A table of density, Fermi velocity and volume per atom for crystals that contain platinum

Each row of the table is one of 8 crystals that contain platinum, and the columns give the density, Fermi velocity and volume per atom. These numbers were not measured but calculated, with SCAN in VASP 6.6.1.

\begin{tabular}{lrrrr}
\hline
crystal & structure & density (g/cm³) & mean Fermi velocity (×10⁵ m/s) & volume per atom (Å³) \\
\hline
PtSn2 & fluorite & 10.88 & 9.3 & 22.0 \\
Mg2Pt & antifluorite & 6.87 & 10.0 & 19.6 \\
PtSiGe & half-Heusler & 9.94 & 9.3 & 16.5 \\
AgPt & CsCl type & 15.80 & 3.3 & 15.9 \\
PtRhSi & half-Heusler & 12.51 & 10.1 & 14.4 \\
PtRh & R-3m & 17.47 & 4.7 & 14.2 \\
NiPtRu2 & P3m1 & 14.45 & 3.4 & 13.1 \\
NiPtRu2 & P-6m2 & 14.59 & 3.4 & 13.0 \\
\hline
\end{tabular}

Of all the crystals in the table, PtRh has the highest density, at 17.47 g/cm³, and Mg2Pt has the lowest density, at 6.87 g/cm³. As a rule, crystals with a higher density have a lower Fermi velocity, though the rule does not hold in every case. One exception is given by PtRhSi and PtSiGe, with values of density of 12.51 g/cm³ and 9.94 g/cm³ and values of Fermi velocity of 10.1 ×10⁵ m/s and 9.3 ×10⁵ m/s. Here the crystal with the higher density, PtRhSi, has the higher Fermi velocity.